# Calculated lattice parameter b, band gap and volume per atom for crystals of space group I2_12_12_1 that contain tellurium

The table holds calculated lattice parameter b, band gap and volume per atom for 12 crystals of space group I2_12_12_1 that contain tellurium. All runs used PBEsol in VASP 6.6.1.

| crystal | b (Å) | band gap (eV) | volume per atom (Å³) |
|---|---|---|---|
| NaInTeS | 7.01 | 1.555 | 30.5 |
| InAgTeSe | 6.29 | 0.000 | 30.1 |
| InAuTeS | 6.07 | 0.000 | 27.8 |
| ScAgTeS | 6.26 | 0.950 | 27.4 |
| AlAgTeSe | 6.18 | 0.959 | 26.9 |
| GaAgTeS | 6.15 | 0.511 | 25.0 |
| InCuTeS | 5.86 | 0.000 | 25.0 |
| AlAgTeS | 6.13 | 0.950 | 24.9 |
| AlAuTeS | 5.94 | 0.236 | 24.7 |
| Ga3CuAsPTe2 | 5.74 | 0.180 | 24.0 |
| AlCuTeS | 5.65 | 0.715 | 22.2 |
| BeSnTeC | 5.17 | 0.000 | 19.0 |

I find the largest lattice parameter b for NaInTeS (7.01 Å) and the smallest for BeSnTeC (5.17 Å). As a rule, the lattice parameter b is larger where the volume per atom is larger, with some exceptions. InAuTeS and AlAgTeSe do not fit the tendency. With 27.8 Å³ against 26.9 Å³, InAuTeS has the larger volume per atom, while its lattice parameter b of 6.07 Å is smaller than the 6.18 Å of AlAgTeSe. Averaged over the 4 crystals that contain indium, the lattice parameter b is 6.31 Å, against 5.90 Å for the rest. Replacing one element by the next in its group does not move the lattice parameter b in a single direction: AlCuTeS 5.65 Å, AlAgTeS 6.13 Å, AlAuTeS 5.94 Å.